### Calculated maximum atomic spin moment and density of states near the Fermi level of point defects in crystals that contain oxygen

Listed below are 6 point defects in crystals that contain oxygen with their maximum atomic spin moment and density of states near the Fermi level, as obtained from AM05 calculations in SIESTA. The crystal structures used here had been relaxed beforehand with PBEsol.

| crystal | crystal structure | defect | max. spin moment of an atom (μB) | DOS within 0.4 eV of the Fermi level (states/eV per atom) |
|---|---|---|---|---|
| KLaTaFeO6 | P4mm | O vacancy (site 2 of 4), cell of 29 atoms | 3.629 | 0.282 |
| Mg6ZnCrO8 | P4/mmm | Mg vacancy (site 2 of 3), cell of 31 atoms | 2.733 | 0.072 |
| ScMnAsO | P4/nmm | Hf-doped, cell of 32 atoms | 1.638 | 0.373 |
| Al2NiO4 | spinel | Zn-doped, cell of 28 atoms | 1.598 | 0.350 |
| VO2 | P4_2/mnm | O vacancy, cell of 23 atoms | 1.281 | 0.576 |
| V2O3 | R-3c | F-doped, cell of 40 atoms | 1.215 | 0.567 |

A tendency is seen for the density of states near the Fermi level to be lower where the maximum atomic spin moment is larger. Against this tendency, the density of states near the Fermi level of the O vacancy in KLaTaFeO6 (0.282 states/eV per atom) is higher than that of the Mg vacancy in Mg6ZnCrO8 (0.072 states/eV per atom), even though the maximum atomic spin moment of the O vacancy in KLaTaFeO6 (3.629 μB) is larger than that of the Mg vacancy in Mg6ZnCrO8 (2.733 μB). The highest density of states near the Fermi level in the table is found for the O vacancy in VO2 (0.576 states/eV per atom), the lowest for the Mg vacancy in Mg6ZnCrO8 (0.072 states/eV per atom).